### Crystals with the rock-salt structure: calculated volume per atom, band gap and density

Calculations with MS2 in VASP provided the volume per atom, band gap and density of 8 crystals with the rock-salt structure, which are listed in the table below. The column with the mean atomic mass is derived from the formula and not from any calculation.

<table>
<tr><th>crystal</th><th>volume per atom (Å³)</th><th>band gap (eV)</th><th>density (g/cm³)</th><th>mean atomic mass (u)</th></tr>
<tr><td>TaGe</td><td>17.424</td><td>0.000</td><td>12.08</td><td>126.8</td></tr>
<tr><td>RbI</td><td>50.977</td><td>4.529</td><td>3.46</td><td>106.2</td></tr>
<tr><td>TaN</td><td>10.542</td><td>0.000</td><td>15.35</td><td>97.5</td></tr>
<tr><td>RbBr</td><td>41.786</td><td>4.943</td><td>3.29</td><td>82.7</td></tr>
<tr><td>YS</td><td>20.892</td><td>0.000</td><td>4.81</td><td>60.5</td></tr>
<tr><td>RbCl</td><td>36.392</td><td>5.564</td><td>2.76</td><td>60.5</td></tr>
<tr><td>RbF</td><td>22.656</td><td>6.128</td><td>3.83</td><td>52.2</td></tr>
<tr><td>BP</td><td>9.775</td><td>0.000</td><td>3.55</td><td>20.9</td></tr>
</table>

The band gap and the volume per atom tend to rise together: where the band gap is larger, the volume per atom is mostly larger too. The trend does not hold for RbF and RbI. Although the band gap of RbF is larger, at 6.128 eV compared with 4.529 eV, its volume per atom is smaller: 22.656 Å³ against 50.977 Å³. The 4 crystals that contain rubidium have a mean band gap of 5.291 eV, while the others average 0.000 eV.